### Films that contain gallium: calculated ionisation energy, electron affinity and minimum direct gap

The table lists the ionisation energy, electron affinity and minimum direct gap of 6 films that contain gallium. All values were calculated with PBE+D3(BJ) in CP2K 2026.2. The atomic positions and cell shapes had been optimised with LDA in advance.

```
crystal           crystal structure                    film  ionisation energy (eV)  electron affinity (eV)  minimum direct gap (eV)
GaInSb2(11-20)                  R3m                   4.4 Å                   4.837                    3.77                    1.348
GaB2AsN2(010)                    Cm                   7.5 Å                   5.012                    3.90                    1.401
GaAlAs2(010)                     Cm                   7.9 Å                   5.224                    3.61                    1.733
Al3GaSbAs3(010)                  Cm                   4.1 Å                   5.455                    3.77                    1.829
La2AlGaO6(11-20)                R-3                   8.1 Å                   6.200                    2.86                    3.396
Al3GaO6(0001)                     –  9 Å, Ga at the surface                   6.225                    2.20                    4.028
```

The crystals follow one and the same sequence whether they are ranked by ionisation energy or by minimum direct gap. Crystals that contain arsenic number 3 in this table. Their mean minimum direct gap is 1.654 eV, compared with 2.924 eV for the others. The minimum direct gap ranges from 1.348 eV for GaInSb2(11-20) to 4.028 eV for Al3GaO6(0001).